The change in volume per atom and distance to the site's neighbours below were calculated for 16 gallium-doped crystals with GFN1-xTB, using tblite.

| crystal | crystal structure | defect | change in volume (%) | mean distance to neighbours (Å) |
|---|---|---|---|---|
| SiGe3Sn4 | P3m1 | Ga-doped, cell of 32 atoms | -0.9 | 2.50 |
| LiPd7 | Fm-3m | Ga-doped, cell of 32 atoms | 0.1 | 2.82 |
| AlP | zinc blende | Ga-doped, cell of 32 atoms | 0.1 | 2.47 |
| Al4AsP3 | R3m | Ga-doped, cell of 32 atoms | 0.2 | 2.46 |
| Si3Ge5 | P3m1 | Ga-doped, cell of 72 atoms | 0.2 | 2.53 |
| SiGe7 | Amm2 | Ga-doped, cell of 32 atoms | 0.4 | 2.55 |
| Ge | diamond | Ga-doped, cell of 32 atoms | 0.4 | 2.55 |
| Al4SbP3 | Cm | Ga-doped, cell of 32 atoms | 0.4 | 2.50 |
| Ru | hcp | Ga-doped, cell of 36 atoms | 0.5 | 2.79 |
| Al8BiAs7 | Pmm2 | Ga-doped, cell of 32 atoms | 0.6 | 2.55 |
| SiGe3 | Cm | Ga-doped, cell of 32 atoms | 0.6 | 2.52 |
| Si7Ge3Sn2 | P3m1 | Ga-doped, cell of 36 atoms | 0.7 | 2.56 |
| Si7Sn | R3 | Ga-doped, cell of 32 atoms | 0.8 | 2.59 |
| SiGe4Sn | P3m1 | Ga-doped, cell of 24 atoms | 0.9 | 2.54 |
| Si5SnC6 | P3m1 | Ga-doped, cell of 36 atoms | 1.0 | 2.07 |
| BAs | zinc blende | Ga-doped, cell of 32 atoms | 4.6 | 2.29 |

Here change in volume per atom says little about distance to the site's neighbours. Change in volume per atom ranges from -0.9 % for Ga-doped SiGe3Sn4 to 4.6 % for Ga-doped BAs. The 3 crystals that contain arsenic have a mean change in volume per atom of 1.8 %. The others average 0.4 %.